## Computed lattice parameter a and band gap in crystals with the zinc-blende structure

The table lists the lattice parameter a and band gap of 7 crystals with the zinc-blende structure, calculated with LDA in the unnamed plane-wave code. Mean atomic masses are given for reference. They follow from the chemical formulas and are not results of the calculations.

```
crystal  mean atomic mass (u)   a (Å)  band gap (eV)
MgSe                     51.6  5.8725          2.545
RuSi                     64.6  5.2199          0.304
InSb                    118.3  6.4504          0.000
AlO                      21.5  4.4479          0.000
TaGe                    126.8  5.7288          0.000
FeAs                     65.4  5.1184          0.000
FeO                      35.9  4.4615          0.000
```

Crystals with a higher mean atomic mass tend to have a larger lattice parameter a as well. The trend does not hold everywhere. Compared with MgSe, FeAs has a higher mean atomic mass (65.4 u against 51.6 u), but its lattice parameter a is smaller (5.1184 Å against 5.8725 Å). The largest lattice parameter a in the table belongs to InSb (6.4504 Å), the smallest to AlO (4.4479 Å).